## Computed values for point defects in crystals that contain antimony: maximum shift of a host atom, outward shift of the neighbours and defect formation energy

Calculated maximum shift of a host atom, outward shift of the neighbours and defect formation energy are given for 11 point defects in crystals that contain antimony. The calculations were done with PBEsol in VASP.

| crystal | crystal structure | defect | max. shift of a host atom (Å) | mean outward shift of neighbours (Å) | defect formation energy (eV) |
|---|---|---|---|---|---|
| GaIn3Sb3P | Amm2 | P vacancy, cell of 31 atoms | 0.59 | -0.4 | 2.04 |
| In4Sb3As | R3m | Sb vacancy (site 3 of 3), cell of 31 atoms | 1.03 | -0.3 | 2.09 |
| AlGaSbAs | Pm | Al-on-Sb antisite (site 2 of 2), cell of 32 atoms | 0.34 | -0.1 | 1.88 |
| BiSb3Se6 | – | Se vacancy (site 4 of 6), sheet, cell of 19 atoms | 0.26 | -0.1 | 1.86 |
| AlGaIn2Sb2As2 | Pmm2 | Al-on-In antisite, cell of 32 atoms | 0.13 | -0.1 | -0.25 |
| Al2InSb3 | Imm2 | Al-on-In antisite, cell of 30 atoms | 0.12 | -0.1 | -0.05 |
| GaIn2Sb3 | P3m1 | Ga-on-In antisite (site 2 of 2), +2% biaxial strain in the (0001) plane, cell of 24 atoms | 0.15 | -0.1 | 0.02 |
| Sb2TeSe2 | – | Sb-on-Se antisite, sheet, cell of 35 atoms | 0.13 | -0.1 | 1.07 |
| InSb | zinc blende | In-on-Sb antisite, cell of 32 atoms | 0.05 | 0.0 | 1.59 |
| Al2GaInSb4 | I-42m | Ga-on-Al antisite, cell of 32 atoms | 0.01 | 0.0 | 0.02 |
| Ba2BiSbCl2O4 | Amm2 | Ba vacancy (site 1 of 2), cell of 29 atoms | 0.89 | 0.1 | 8.14 |

A tendency is seen between defect formation energy and maximum shift of a host atom. Where the defect formation energy is higher, the maximum shift of a host atom is mostly larger too. Against this tendency, the maximum shift of a host atom of the In-on-Sb antisite in InSb (0.05 Å) is smaller than that of the Al-on-In antisite in AlGaIn2Sb2As2 (0.13 Å), although the In-on-Sb antisite in InSb has a higher defect formation energy (1.59 eV against -0.25 eV). At the top of the range in maximum shift of a host atom stands the Sb vacancy in In4Sb3As, with 1.03 Å. At the bottom stands the Ga-on-Al antisite in Al2GaInSb4, with 0.01 Å. The defects are neutral. Their energies are given for atoms exchanged with the pure elements.